For 11 crystals of space group F-43m that contain lead, this entry gives elastic constant C12 and density as obtained from PET-OMat-S calculations in UPET.

```
crystal	C12 (GPa)	density (g/cm³)
TiCuPbH6	50.0	5.41
Mg2CdPb	43.8	6.07
Li2CuPb	37.8	7.04
LiAlAuPb	50.1	8.59
YMgAuPb	54.6	9.08
CdAg2Pb	62.5	9.94
LiInPtPb	57.8	10.90
Fe2CoPb	100.3	11.08
FeCoNiPb	130.5	11.08
MnNiRhPb	142.0	11.23
InCuPtPb	83.4	12.26
```

Crystals with a higher elastic constant C12 tend to have a higher density as well. Against the trend, TiCuPbH6 combines a higher elastic constant C12 than Li2CuPb (50.0 GPa versus 37.8 GPa) with a lower density (5.41 g/cm³ versus 7.04 g/cm³). Between TiCuPbH6, at 5.41 g/cm³, and InCuPtPb, at 12.26 g/cm³, lie all other densities of the table.

Whether each of these crystals can actually be made is not shown by such calculations. Some of them exist only on paper.